Mean nearest-neighbour distance and band gap of films with (100) faces that contain arsenic

The following table covers 8 films with (100) faces that contain arsenic. Their mean nearest-neighbour distance and band gap are not measured values but results of r2SCAN calculations that I carried out with the unnamed code.

| crystal | crystal structure | film | mean nearest-neighbour distance (Å) | band gap (eV) |
|---|---|---|---|---|
| Zn2GeSnAs4(100) | I-4 | 5.7 Å | 2.43 | 0.24 |
| KNa2AsO4(100) | I-42m | 14.3 Å | 1.96 | 3.90 |
| Nb3Si3SnAs2(100) | – | 10 Å, Sn at the surface | 2.59 | 0.00 |
| In2CuAsSe2(100) | I-4m2 | 4.2 Å | 2.48 | 0.75 |
| KAg2AsO4(100) | I-42m | 5.9 Å | 1.95 | 1.33 |
| Sr4As2O(100) | – | 7 Å, Sr at the surface | 2.74 | 0.00 |
| La2Co2SiAs(100) | – | 8 Å, As at the surface | 2.45 | 0.00 |
| Ga2InAs3(100) | I-4m2 | 4.2 Å | 2.43 | 1.48 |

A larger band gap usually goes with a smaller mean nearest-neighbour distance in this table. KNa2AsO4(100) does not fit this tendency: its band gap is larger than that of KAg2AsO4(100) (3.90 eV against 1.33 eV), yet its mean nearest-neighbour distance is larger (1.96 Å against 1.95 Å).